Let's look at 14 crystals of two elements. We use VASP with PBE to calculate their density and volume per atom, and the table sums them up. The formula alone fixes the mean atomic mass, so that column needs no calculation.

```
crystal,density (g/cm³),volume per atom (Å³),mean atomic mass (u)
TaSi2 (CdI2 type),8.5,15.51,79.0
Hf2H5 (I4/mmm),8.3,10.37,51.7
Bi2F3 (R-3c),7.9,19.92,95.0
MoSb2 (fluorite),7.9,23.93,113.2
MnSn3 (Fm-3m),7.8,21.88,102.8
Gd6N (P-31m),7.8,29.31,136.8
Cd7S (P-6m2),7.5,22.70,102.4
Pb2Cl3 (R-3c),6.0,28.69,104.2
BeTe (P6/mmm),5.4,21.11,68.3
InP (Pmma),5.0,24.42,72.9
ZrAl (WC type),4.9,20.09,59.1
Al2Cu (P1),4.4,14.74,39.2
GaP (Pm-3n),3.2,26.02,50.3
Be3C (Fm-3m),2.1,7.73,9.8
```

Volume per atom and mean atomic mass tend to move together here: a larger volume per atom usually comes with a higher mean atomic mass. GaP breaks this: its volume per atom is 26.02 Å³ against 19.92 Å³ for Bi2F3, so it has the larger volume per atom, yet its mean atomic mass of 50.3 u is lower than the 95.0 u of Bi2F3. The volume per atom runs from 7.73 Å³ for Be3C up to 29.31 Å³ for Gd6N.